**Calculated values of maximum shift of a host atom and gap between filled and empty levels across point defects in crystals that contain sulfur**

For 8 point defects in crystals that contain sulfur, the maximum shift of a host atom and gap between filled and empty levels were calculated with PBE+D3(BJ) using VASP, and the results are collected in the table below.

```
crystal     crystal structure                                             defect  max. shift of a host atom (Å)  gap between filled and empty levels (eV)
Sn3Se4S2                 P3m1          S vacancy (site 1 of 2), cell of 35 atoms                           0.68                                     0.398
WMo3Se2S6               P-6m2   W-on-Mo antisite (site 1 of 2), cell of 36 atoms                           0.01                                     0.786
W2Mo2Se7S                P3m1  Se-on-Mo antisite (site 2 of 2), cell of 36 atoms                           0.20                                     0.000
ZrHf2Se2S4               C2/m                       Se vacancy, cell of 26 atoms                           0.29                                     0.000
WMoSe2S2                 P3m1                 Mo-on-W antisite, cell of 24 atoms                           0.01                                     0.727
Mo2Se3S                  P3m1         Se vacancy (site 2 of 3), cell of 23 atoms                           0.06                                     0.259
Mo4Se3S5                   Cm   Se-on-S antisite (site 4 of 5), cell of 24 atoms                           0.03                                     0.726
GaIn3Se3S                P3m1                   H interstitial, cell of 33 atoms                           0.67                                     0.000
```

For the S vacancy in Sn3Se4S2, the maximum shift of a host atom is 0.68 Å and the gap between filled and empty levels 0.398 eV. For the H interstitial in GaIn3Se3S, the figures are 0.67 Å and 0.000 eV, so a similar maximum shift of a host atom comes with a clearly different gap between filled and empty levels. As a rule, though not in every case, the gap between filled and empty levels is smaller where the maximum shift of a host atom is larger. The tendency does not hold for the S vacancy in Sn3Se4S2 and the Se-on-Mo antisite in W2Mo2Se7S. The maximum shift of a host atom is 0.68 Å for the S vacancy in Sn3Se4S2 and 0.20 Å for the Se-on-Mo antisite in W2Mo2Se7S, while the gap between filled and empty levels is 0.398 eV and 0.000 eV respectively, so the gap between filled and empty levels of the S vacancy in Sn3Se4S2 is larger.